## Elemental crystals: computed density and volume per atom

For 6 elemental crystals, the density and volume per atom were calculated with revPBE using the unnamed code. The values are given below.

```
crystal  structure  density (g/cm³)  volume per atom (Å³)
Na            C2/c             0.97                 39.52
Te           Pm-3n             7.11                 29.80
Ti           Pm-3m             4.18                 19.00
H           I4/mmm             0.11                 15.73
Rh             fcc            12.02                 14.22
B          diamond             2.13                  8.44
```

No clear relation between density and volume per atom is seen in this table. In g/cm³, the density is 1.6605 times the mean atomic mass in u divided by the volume per atom in Å³.

Volumes calculated with revPBE tend to be slightly too large, so the densities come out slightly too low.